The table below gives the mean nearest-neighbour distance and surface energy of 9 films with (001) faces, all calculated with PET-OMAD-S+D3(BJ) in UPET 0.3.1.

```
crystal         crystal structure    film  mean nearest-neighbour distance (Å)  surface energy (J/m²)
LiCl(001)               rock salt   7.7 Å                                 2.45                    0.4
LaNbO4(001)                I4_1/a   8.6 Å                                 1.95                    0.7
LiF(001)                rock salt  22.0 Å                                 1.97                    0.7
MgS(001)                rock salt   7.8 Å                                 2.52                    0.8
SrSnO3(001)                  Pnma  11.6 Å                                 2.11                    1.6
Sc2GaN3(001)               I4/mmm  13.2 Å                                 2.11                    1.7
Ir2SbAsS2(001)               P2_1  17.7 Å                                 2.36                    1.9
AlGaInN3(001)                P2_1   4.9 Å                                 1.87                    2.4
WMo2Si6(001)                 C222  19.7 Å                                 2.50                    2.7
```

The surface energy does not follow the mean nearest-neighbour distance in any clear way in this set. The surface energy ranges from 0.4 J/m² for LiCl(001) up to 2.7 J/m² for WMo2Si6(001).